Calculated Fermi velocity and density of states near the Fermi level for crystals that contain titanium

Using ABINIT 10.8.3 with revPBE, we computed the Fermi velocity and density of states near the Fermi level of 9 crystals that contain titanium. The table gives the values. All calculations started from structures that had been relaxed with PBEsol.

\begin{tabular}{lrr}
\hline
crystal & mean Fermi velocity (×10⁵ m/s) & DOS within 0.2 eV of the Fermi level (states/eV per atom) \\
\hline
TiMoN2 (P-6m2) & 2.083 & 0.338 \\
TiNbCN (R3m) & 6.355 & 0.340 \\
TiNbAsC (R3m) & 2.978 & 0.369 \\
TiN (rock salt) & 7.241 & 0.408 \\
TiTaSi2 (P-6m2) & 6.636 & 0.416 \\
TiAl2W (Pmmm) & 4.158 & 0.512 \\
TiTaAl2 (Pmmm) & 4.200 & 0.617 \\
TiMoH (Amm2) & 4.069 & 0.668 \\
TiW2 (Fmmm) & 4.596 & 0.976 \\
\hline
\end{tabular}

Of the crystals in the table, TiW2 had the highest density of states near the Fermi level (0.976 states/eV per atom) and TiMoN2 the lowest density of states near the Fermi level (0.338 states/eV per atom). In this table, the Fermi velocity and the density of states near the Fermi level showed no clear relation to each other. We split the table into the 3 crystals that contain nitrogen and the rest. Their mean densities of states near the Fermi level were 0.362 states/eV per atom and 0.593 states/eV per atom.